# Band gap, effective hole mass and effective electron mass for a set of crystals of space group Cm

Here we look at 7 crystals of space group Cm. Their band gap, effective hole mass and effective electron mass were calculated in GPAW 26.7.0 with GLLB-SC, and the table below shows the results. Before these calculations, all structures were relaxed with a different method, PBEsol. Keep in mind that the mean atomic mass needs no calculation at all: the formula alone determines it.

```
crystal        mean atomic mass (u)  band gap (eV)  hole mass (mₑ)  electron mass (mₑ)
Cd6Te5Se                        116            1.3             0.2                 0.1
ZnCd3Se4                         90            1.6             0.3                 0.1
Al2GaIn3As3P3                    65            2.0             0.2                 0.1
Cd6SeS5                          76            2.2             0.4                 0.2
Ge2Bi2Te5                       133            0.6             0.2                 0.2
Cd3PbTe2Se2                     120            1.6             0.6                 0.3
AlB3N4                           14            7.2             1.3                 0.5
```

The band gap ranges from 0.6 eV for Ge2Bi2Te5 up to 7.2 eV for AlB3N4. There is a general tendency in the table for the band gap to decrease as the mean atomic mass increases.

Not every pair follows the trend. Compare Cd6SeS5 and Al2GaIn3As3P3: the mean atomic mass is 76 u for Cd6SeS5 and 65 u for Al2GaIn3As3P3, while the band gap is 2.2 eV and 2.0 eV, so here the band gap is larger for the crystal whose mean atomic mass is higher. Averaged over the 3 crystals that contain tellurium, the band gap comes to 1.2 eV, compared with 3.2 eV for the rest of the table.